# Summary of distance to the site's neighbours, maximum gap near the Fermi level and change in volume per atom for titanium-doped crystals

Listed below are 9 titanium-doped crystals together with their distance to the site's neighbours, maximum gap near the Fermi level and change in volume per atom. Each value comes from a calculation with PBE+D3(BJ) in VASP 6.6.1.

<table>
<tr><th>crystal</th><th>crystal structure</th><th>defect</th><th>mean distance to neighbours (Å)</th><th>max. gap near the Fermi level (eV)</th><th>change in volume (%)</th></tr>
<tr><td>BiIO</td><td>P4/nmm</td><td>Ti-doped, cell of 24 atoms</td><td>2.02</td><td>1.5</td><td>-2.21</td></tr>
<tr><td>Sb2SeSI2</td><td>P2_1/m</td><td>Ti-doped, cell of 24 atoms</td><td>2.40</td><td>1.0</td><td>0.31</td></tr>
<tr><td>ZrSn2S6</td><td>P-3m1</td><td>Ti-doped, cell of 36 atoms</td><td>2.46</td><td>0.6</td><td>-1.26</td></tr>
<tr><td>HfSnS4</td><td>P-3m1</td><td>Ti-doped, cell of 24 atoms</td><td>2.46</td><td>0.6</td><td>-1.86</td></tr>
<tr><td>PtSnSeS3</td><td>Pm</td><td>Ti-doped, cell of 24 atoms</td><td>2.49</td><td>0.2</td><td>-2.24</td></tr>
<tr><td>Sb2S3</td><td>Pnma</td><td>Ti-doped, cell of 40 atoms</td><td>2.51</td><td>0.8</td><td>-2.84</td></tr>
<tr><td>Sb2Se3</td><td>Pnma</td><td>Ti-doped, cell of 40 atoms</td><td>2.55</td><td>0.6</td><td>-0.04</td></tr>
<tr><td>BiSbTeSe2</td><td>R3m</td><td>Ti-doped, cell of 35 atoms</td><td>2.74</td><td>0.7</td><td>-1.42</td></tr>
<tr><td>BiSbTe3</td><td>R3m</td><td>Ti-doped, cell of 35 atoms</td><td>2.85</td><td>0.4</td><td>-1.36</td></tr>
</table>

There is no clear connection between the maximum gap near the Fermi level and the change in volume per atom of these crystals. The 4 crystals that contain selenium have a mean change in volume per atom of -0.85 %. For the others, the mean is -1.91 %.